Values of volume per atom and density were computed with PBEsol in the unnamed code for 20 crystals of space group Cm that contain tin. They are listed below. The mean atomic mass depends only on the formula and is therefore not a calculated result.

| crystal | volume per atom (Å³) | mean atomic mass (u) | density (g/cm³) |
|---|---|---|---|
| Si12Ge3Sn | 21.27 | 42.1 | 3.29 |
| Si7GeSn2 | 22.80 | 50.7 | 3.69 |
| Si5GeSnC | 18.86 | 43.0 | 3.78 |
| Si3Ge2Sn | 22.97 | 58.0 | 4.20 |
| Si3Sn2 | 25.31 | 64.3 | 4.22 |
| Si7Sn5 | 25.46 | 65.8 | 4.29 |
| Ca2GeSn3O6 | 17.35 | 50.4 | 4.82 |
| Si3Ge4Sn2C | 20.94 | 62.4 | 4.95 |
| Ge7Sn | 24.25 | 78.4 | 5.37 |
| CaGe2Sn3O6 | 16.43 | 53.1 | 5.37 |
| Ge4Sn2Te3Se3 | 25.75 | 95.6 | 6.17 |
| Ge7SnPb4 | 29.35 | 121.3 | 6.86 |
| Sn2Pb4Te3Se3 | 30.18 | 140.5 | 7.73 |
| CaCuAuSn2 | 22.42 | 107.6 | 7.97 |
| Co3Ni3Sn4Te2S2 | 16.67 | 81.9 | 8.16 |
| In3Au2PdSn6 | 24.87 | 129.8 | 8.66 |
| La3Ag3AuSn4 | 24.34 | 128.4 | 8.76 |
| Hg4Sn2Te3Se3 | 25.93 | 138.3 | 8.86 |
| In3AgAu2Sn6 | 23.95 | 129.9 | 9.01 |
| HgSnPb2 | 27.48 | 183.4 | 11.08 |

Crystals with a higher mean atomic mass mostly also have a larger volume per atom. The trend is broken by Co3Ni3Sn4Te2S2 and Si7GeSn2. With 81.9 u, Co3Ni3Sn4Te2S2 has a higher mean atomic mass than Si7GeSn2 with 50.7 u, but the volume per atom of Co3Ni3Sn4Te2S2 (16.67 Å³) is smaller than that of Si7GeSn2 (22.80 Å³). The largest volume per atom in the table is that of Sn2Pb4Te3Se3, 30.18 Å³, and the smallest is that of CaGe2Sn3O6, 16.43 Å³. Averaged over the 3 crystals that contain lead, the volume per atom is 29.00 Å³, compared with 22.33 Å³ for the remaining crystals.

Not all of these crystals are necessarily possible to make, and this is not shown by calculations of this kind. Some exist only on paper.